# Refractive index and birefringence of crystals of three elements

The table below lists the refractive index and birefringence of 6 crystals of three elements, all calculated with LDA in the unnamed plane-wave code.

```
crystal            long-wavelength refractive index  birefringence, extraordinary less ordinary index
Al2AsP (R3m)                                   2.98                                             0.000
TeSO6 (R-3)                                    2.44                                             0.269
YVO4 (I4_1/a)                                  2.27                                            -0.097
MgZnS2 (P-4m2)                                 2.26                                            -0.033
MgBe2N2 (P-3m1)                                2.14                                             0.074
LaAsO4 (I4_1/amd)                              1.92                                             0.104
```

The highest birefringence in the table belongs to TeSO6 (0.269), and the lowest to YVO4 (-0.097). In this table the refractive index and the birefringence show no clear relation to each other.